## Maximum gap near the Fermi level and maximum atomic spin moment of point defects in crystals that contain strontium

Each row of the table is one of 6 point defects in crystals that contain strontium, and the columns give its maximum gap near the Fermi level and maximum atomic spin moment. The numbers were calculated in the unnamed plane-wave code with r2SCAN+D3(BJ)-ATM. The atomic positions and cell shapes were taken from a prior relaxation with r2SCAN.

```
crystal     crystal structure                        defect  max. gap near the Fermi level (eV)  max. spin moment of an atom (μB)
Sr6AlGaN6                 P-6     C-doped, cell of 28 atoms                               0.501                              0.46
SrRuP2O8                 C2/m    Ge-doped, cell of 36 atoms                               0.753                              1.43
Ba3SrTa2O9             P6_3/m     N-doped, cell of 30 atoms                               2.158                              0.71
Sr2Ti3O8                 C2/m    In-doped, cell of 26 atoms                               2.311                              0.47
Sr2ZnMoO6                I4/m  Sr vacancy, cell of 29 atoms                               2.347                              0.38
SrBiClO2                 Cmcm                      16.7% Se                               3.200                              0.52
```

We see no clear connection between the maximum gap near the Fermi level and the maximum atomic spin moment of these crystals. The maximum gap near the Fermi level ranges from 0.501 eV for C-doped Sr6AlGaN6 to 3.200 eV for SrBiClO2 with 16.7% Se.